**Crystals of three elements: formation energies**

The formation energies given here for 17 crystals of three elements are computed values. They come from PBE+D3(BJ) calculations carried out with VASP. The mean atomic mass is given for reference. It is obtained from the formula, not from the calculations.

| crystal | structure | formation energy (eV/atom) | mean atomic mass (u) |
|---|---|---|---|
| SbPF10 | P-1 | -2.323 | 29 |
| AlAgO2 | P4/mmm | -1.387 | 42 |
| Ti3TaSe8 | P-3m1 | -1.040 | 80 |
| Ti4Se7S | Pm | -1.023 | 65 |
| Ga8Se5S3 | Pm | -0.612 | 66 |
| NbMo3Se8 | Pm | -0.610 | 84 |
| In8Se5S3 | Pm | -0.513 | 88 |
| Sn2TeS3 | Pm | -0.382 | 77 |
| NbPI | P3m1 | -0.370 | 84 |
| Bi4Te2Se | R-3m | -0.218 | 167 |
| NbBiTe4 | Pmn2_1 | -0.182 | 135 |
| SbAs3P4 | P1 | 0.085 | 59 |
| ScB7P8 | Imm2 | 0.266 | 23 |
| InB7P8 | P-6m2 | 0.277 | 27 |
| InB2As3 | P-6m2 | 0.400 | 60 |
| AlB5As6 | P-62m | 0.478 | 44 |
| SiGe3C4 | P3m1 | 0.704 | 37 |

The formation energy of SiGe3C4 is the highest in this set, at 0.704 eV/atom. At the other end, SbPF10 has a formation energy of -2.323 eV/atom. Formation energy and mean atomic mass show no clear relation in this table. Splitting the table helps here. The 4 crystals that contain boron average 0.355 eV/atom in formation energy, and the rest average -0.605 eV/atom.